The table lists the maximum atomic spin moment, density of states near the Fermi level and degree of spin polarisation near the Fermi level of 15 crystals that contain arsenic, calculated with PBE in SIESTA. The calculations were performed on structures relaxed beforehand with PBEsol. The mean atomic mass is included for reference. It is derived from the formula rather than from the calculations.

| crystal | structure | max. spin moment of an atom (μB) | mean atomic mass (u) | DOS within 0.2 eV of the Fermi level (states/eV per atom) | degree of spin polarisation (%) |
|---|---|---|---|---|---|
| CoNiAs2O6 | P4mm | 0.72 | 36 | 0.4 | 42 |
| KFe2As2 | I4/mmm | 0.89 | 60 | 0.8 | 67 |
| VNiAs2 | Pmn2_1 | 1.00 | 65 | 0.5 | 51 |
| RbFe2As2 | I4/mmm | 1.02 | 69 | 0.8 | 64 |
| CsFe2SiAs | I4mm | 1.43 | 70 | 0.8 | 68 |
| ScVAs2 | R-3m | 1.84 | 61 | 0.9 | 79 |
| MnAs | Pnma | 1.85 | 65 | 0.6 | 28 |
| NaScMn4As4 | C2/m | 1.97 | 59 | 0.6 | 14 |
| LiMnAs | P4/nmm | 1.99 | 46 | 0.7 | 26 |
| BaMn2As2 | I4/mmm | 2.04 | 79 | 0.7 | 17 |
| BaCr2As2 | I4/mmm | 2.24 | 78 | 0.7 | 23 |
| Mn3Ni3AsP2 | P-6 | 2.38 | 53 | 0.6 | 52 |
| KMnIrAs2 | I-4m2 | 2.42 | 87 | 0.3 | 15 |
| Fe6GeAs | R-3m | 2.58 | 60 | 0.8 | 5 |
| MnAs | NiAs type | 2.78 | 65 | 0.7 | 18 |

A larger maximum atomic spin moment is, for most entries, accompanied by a lower degree of spin polarisation near the Fermi level. Compared with CoNiAs2O6, ScVAs2 combines a larger maximum atomic spin moment (1.84 μB versus 0.72 μB) with a higher degree of spin polarisation near the Fermi level (79 % versus 42 %), contrary to the tendency stated above. The mean degree of spin polarisation near the Fermi level is 24 % for the 7 crystals that contain manganese and 50 % for all other crystals in the table.